## Computed effective hole mass and formation energy for a set of crystals that contain barium

VASP 6.6.1 calculations at the LDA level supplied the effective hole mass and formation energy of the 10 crystals that contain barium collected here.

```json
[
  {"crystal": "BaCa2Sb2", "structure": "P-3m1", "hole mass (mₑ)": 0.50, "formation energy (eV/atom)": -1.0853},
  {"crystal": "Ba4ZrPb3O12", "structure": "Im-3m", "hole mass (mₑ)": 0.72, "formation energy (eV/atom)": -2.4725},
  {"crystal": "BaSr5O6", "structure": "P-62m", "hole mass (mₑ)": 0.76, "formation energy (eV/atom)": -3.0134},
  {"crystal": "BaSrTiSnO6", "structure": "F-43m", "hole mass (mₑ)": 1.04, "formation energy (eV/atom)": -3.0817},
  {"crystal": "BaHf2PbO6", "structure": "I4mm", "hole mass (mₑ)": 1.00, "formation energy (eV/atom)": -3.3724},
  {"crystal": "Ba4ZrHfSi4O16", "structure": "P4", "hole mass (mₑ)": 2.76, "formation energy (eV/atom)": -3.4289},
  {"crystal": "BaCaTi2O6", "structure": "Pm", "hole mass (mₑ)": 1.18, "formation energy (eV/atom)": -3.5177},
  {"crystal": "Ba2ZrTiO6", "structure": "P4/mmm", "hole mass (mₑ)": 1.20, "formation energy (eV/atom)": -3.5892},
  {"crystal": "Ba2Ca2Hf3TiO12", "structure": "P-4", "hole mass (mₑ)": 1.21, "formation energy (eV/atom)": -3.6937},
  {"crystal": "BaCaHf2O6", "structure": "Pm", "hole mass (mₑ)": 1.66, "formation energy (eV/atom)": -3.7339}
]
```

- Where the effective hole mass is larger, the formation energy is usually lower.
- One pair that goes against it is Ba4ZrHfSi4O16 and Ba2ZrTiO6. Although Ba4ZrHfSi4O16 has the larger effective hole mass, 2.76 mₑ compared with 1.20 mₑ, its formation energy of -3.4289 eV/atom is higher than the -3.5892 eV/atom of Ba2ZrTiO6.
- Across the table, effective hole masses run from 0.50 mₑ for BaCa2Sb2 to 2.76 mₑ for Ba4ZrHfSi4O16.
- Splitting the table helps: the 4 entries that contain hafnium average 1.66 mₑ in effective hole mass, the remaining ones 0.90 mₑ.